None of the values below were measured. The ionisation energy, electron affinity and band gap of these 16 films with (110) faces were calculated with PBE+D3 in CP2K. The atoms sit where a prior relaxation with PBEsol placed them.

| crystal | crystal structure | film | ionisation energy (eV) | electron affinity (eV) | band gap (eV) |
|---|---|---|---|---|---|
| SnSiO4(110) | C222_1 | 15.3 Å | 8.52 | 5.903 | 2.613 |
| Cd2As2O7(110) | C2/m | 10.9 Å | 7.30 | 5.329 | 1.972 |
| Na2BrCl(110) | P4/mmm | 8.7 Å | 6.69 | 2.012 | 4.679 |
| RbK2Cl3(110) | I4/mmm | 12.7 Å | 6.15 | 1.172 | 4.973 |
| GaP(110) | zinc blende | 3.8 Å | 5.69 | 3.828 | 1.862 |
| Cs2RbI3(110) | I4/mmm | 15.1 Å | 5.24 | 1.434 | 3.807 |
| InCuSe2(110) | I-42d | 6.1 Å | 5.09 | 4.393 | 0.692 |
| Cd2Ge2As3P(110) | – | 8 Å, P at the surface | 5.03 | 4.333 | 0.701 |
| InAs(110) | zinc blende | 10.8 Å | 4.82 | 4.148 | 0.668 |
| Cd2Ge2As3N(110) | – | 8 Å, N at the surface | 4.81 | 4.249 | 0.564 |
| CdGeAs2(110) | – | 8 Å, As at the surface | 4.81 | 4.199 | 0.610 |
| AlN(110) | – | 9 Å, Al at the surface | 4.63 | 3.533 | 1.101 |
| MgZnO2(110) | P4/mmm | 10.6 Å | 4.62 | 3.309 | 1.311 |
| KHS(110) | P2_1/m | 9.5 Å | 4.58 | 1.351 | 3.232 |
| Al2GaN3(110) | – | 9 Å, Ga at the surface | 4.57 | 4.164 | 0.405 |
| Cd2Ge2BiAs3(110) | – | 8 Å, Bi at the surface | 4.29 | 3.913 | 0.377 |

By and large, the larger the band gap, the higher the ionisation energy. KHS(110) and InCuSe2(110) go against this tendency. KHS(110) has the larger band gap (3.232 eV against 0.692 eV), yet its ionisation energy is lower than that of InCuSe2(110): 4.58 eV compared with 5.09 eV. The comparison of MgZnO2(110) with InAs(110) runs against the trend as well. Although MgZnO2(110) has the larger band gap (1.311 eV versus 0.668 eV), the ionisation energy of MgZnO2(110), at 4.62 eV, is lower than the 4.82 eV found for InAs(110). Looking at band gap alone, RbK2Cl3(110) leads with 4.973 eV, and Cd2Ge2BiAs3(110) trails with 0.377 eV. For band gap, the 4 crystals that contain germanium average 0.563 eV, against 2.276 eV for the others.